# Computed band gap and formation energy for a set of crystals that contain phosphorus

Listed below are the band gap and formation energy of 9 crystals that contain phosphorus, as obtained from calculations at the RPBE level with GPAW. The mean atomic mass given in the table is not a calculated quantity. It follows directly from the chemical formula.

```
crystal     structure  mean atomic mass (u)  band gap (eV)  formation energy (eV/atom)
LaTaP2I2         R-3m                105.93            0.0                      -0.189
InP       zinc blende                 72.90            0.4                      -0.267
InP           WC type                 72.90            0.0                       0.180
InP          wurtzite                 72.90            0.5                      -0.261
GaP         rock salt                 50.35            0.0                       0.003
GaP              R-3m                 50.35            0.9                      -0.283
AlGa2BP4           Pm                 37.64            0.8                      -0.298
Al5GaP6          Pmm2                 32.54            1.8                      -0.594
Al2PN            P3m1                 24.74            0.0                      -0.577
```

The formation energy ranges from -0.594 eV/atom for Al5GaP6 to 0.180 eV/atom for InP (WC type). Crystals with a higher mean atomic mass tend to have a higher formation energy as well, although the trend is not without exceptions. InP (zinc blende) and GaP (rock salt) go against this tendency. InP (zinc blende) has the higher mean atomic mass of the two (72.90 u against 50.35 u). Yet its formation energy is lower: -0.267 eV/atom against 0.003 eV/atom. The mean formation energy is -0.490 eV/atom for the 3 entries that contain aluminium and -0.136 eV/atom for all other entries.